# Computed maximum atomic spin moment and maximum gap near the Fermi level for a set of point defects in crystals that contain oxygen

For 6 point defects in crystals that contain oxygen, the maximum atomic spin moment and maximum gap near the Fermi level were calculated with r2SCAN+D3(BJ)-ATM, using the unnamed code. The results are given in the table below. The structures used here come from an earlier relaxation with r2SCAN.

```
crystal    crystal structure                              defect  max. spin moment of an atom (μB)  max. gap near the Fermi level (eV)
Tl2O                       –  O vacancy, sheet, cell of 35 atoms                              0.00                                 0.5
ZnWO4                   P2/c          As-doped, cell of 24 atoms                              0.35                                 1.1
Ac2BrClO2               P4mm          Se-doped, cell of 24 atoms                              0.64                                 3.5
La2Ti2O7              Cmc2_1           V-doped, cell of 44 atoms                              0.68                                 1.8
GeSnO4                  P2/c        Ge vacancy, cell of 23 atoms                              0.76                                 1.2
HfO2                  Pca2_1        Hf vacancy, cell of 23 atoms                              0.86                                 3.6
```

In most cases, a larger maximum atomic spin moment goes together with a larger maximum gap near the Fermi level. Comparing the Ge vacancy in GeSnO4 with Se-doped Ac2BrClO2 shows an exception. The maximum atomic spin moment of the Ge vacancy in GeSnO4 is larger (0.76 μB against 0.64 μB), while its maximum gap near the Fermi level is smaller (1.2 eV against 3.5 eV).